Calculated Young's modulus, formation energy and mean nearest-neighbour distance of 15 crystals that contain chromium (PET-OMat-S, UPET 0.3.1). These calculations do not show whether all of these crystals can be made. Some exist only on paper.

```
crystal       structure  Young's modulus (GPa)  formation energy (eV/atom)  mean nearest-neighbour distance (Å)
CrAlInCu           P4mm                  123.9                      0.0738                                 2.66
NbCr5C6            Pmmm                  356.7                      0.0730                                 2.04
CeCrRu             Imma                   53.6                     −0.0811                                 2.60
CrPtTe2           P-3m1                   40.2                     −0.1136                                 2.81
ZrTiCr2Fe2         Amm2                  147.1                     −0.1658                                 2.50
MnCrSi2          Pmn2_1                  205.3                     −0.2512                                 2.32
V2CrRh5              Cm                  261.6                     −0.2825                                 2.61
MnCrB4             Pmmm                  407.3                     −0.3103                                 1.90
CrFe4SiB2        I4/mcm                  292.6                     −0.3264                                 2.12
MnCrP8               C2                  210.3                     −0.3268                                 2.22
MnCrFe8Si2B4       I4/m                  290.5                     −0.3520                                 2.11
Ta4NbCrC4          C2/m                  336.4                     −0.4511                                 2.16
Cr3AlCd2S8         R-3m                   72.7                     −0.7765                                 2.44
Zn2Cr3AlS8         R-3m                  100.8                     −0.8380                                 2.37
CrAlCdS4           Imma                   82.7                     −0.8390                                 2.44
```

A higher Young's modulus tends to go with a smaller mean nearest-neighbour distance, with some exceptions. Compared with Zn2Cr3AlS8, V2CrRh5 has the higher Young's modulus (261.6 GPa against 100.8 GPa), yet its mean nearest-neighbour distance of 2.61 Å is larger than the 2.37 Å of Zn2Cr3AlS8. CrAlInCu and Cr3AlCd2S8 also depart from the tendency: the Young's modulus of CrAlInCu is higher (123.9 GPa against 72.7 GPa), but its mean nearest-neighbour distance is larger (2.66 Å against 2.44 Å). Averaged over the 3 crystals that contain boron, the Young's modulus is 330.1 GPa. Over the others it is 165.9 GPa.